Computed distance to the site's neighbours and change in volume per atom for a set of niobium-doped crystals

The table below lists the distance to the site's neighbours and change in volume per atom of 7 niobium-doped crystals, calculated with r2SCAN+D3(BJ) in the unnamed code.

| crystal | crystal structure | defect | mean distance to neighbours (Å) | change in volume (%) |
|---|---|---|---|---|
| HfTe2 | CdI2 type | Nb-doped, cell of 27 atoms | 2.84 | −2.02 |
| YTaO4 | C2/c | Nb-doped, cell of 24 atoms | 1.89 | 0.03 |
| TaSe2 | P6_3/mmc | Nb-doped, cell of 24 atoms | 2.60 | 0.28 |
| GeO2 | P4_12_12 | Nb-doped, cell of 24 atoms | 1.87 | 6.07 |
| LiTaO3 | R3c | Nb-doped, cell of 40 atoms | 2.18 | 1.53 |
| InSe | P6_3/mmc | Nb-doped, cell of 32 atoms | 2.61 | −0.58 |
| TaS2 | R-3m | Nb-doped, cell of 24 atoms | 2.48 | 0.00 |

Sorting the table by change in volume per atom shows the distance to the site's neighbours generally decreasing, with some exceptions. Nb-doped TaSe2 and Nb-doped YTaO4 go against this tendency. Nb-doped TaSe2 has the larger change in volume per atom (0.28 % against 0.03 %), yet its distance to the site's neighbours is larger (2.60 Å against 1.89 Å). The distance to the site's neighbours ranges from 1.87 Å for Nb-doped GeO2 to 2.84 Å for Nb-doped HfTe2.